The table below lists the density of states near the Fermi level and substitution energy of 10 bismuth-doped crystals, all calculated with PBEsol in VASP 6.6.1.

```
crystal,crystal structure,defect,DOS within 0.4 eV of the Fermi level (states/eV per atom),substitution energy (eV)
YZrHCl,R3m,"Bi-doped, cell of 28 atoms",0.66,-1.097
MoN,WC type,"Bi-doped, cell of 36 atoms",0.53,4.992
HfNi2Si2,I4/mmm,"Bi-doped, cell of 25 atoms",0.49,3.346
Nb4Al2CN,P-3m1,"Bi-doped, cell of 32 atoms",0.46,5.361
Ir5Sn7,I4mm,"Bi-doped, cell of 36 atoms",0.36,0.659
TiWN2,P-6m2,"Bi-doped, cell of 36 atoms",0.35,7.116
Au2PbP2,Cmcm,"Bi-doped, cell of 30 atoms",0.30,-0.024
ZrN,NiAs type,"Bi-doped, cell of 36 atoms",0.28,6.710
Si2GeC,P-4m2,"Bi-doped, cell of 32 atoms",0.26,2.053
SiGe2Sn,R3m,"Bi-doped, cell of 32 atoms",0.17,0.848
```

Set against each other, the substitution energies and densities of states near the Fermi level of these crystals scatter without a clear pattern. At the top stands Bi-doped YZrHCl, whose density of states near the Fermi level of 0.66 states/eV per atom is the highest in the table. At the other end lies Bi-doped SiGe2Sn, at 0.17 states/eV per atom.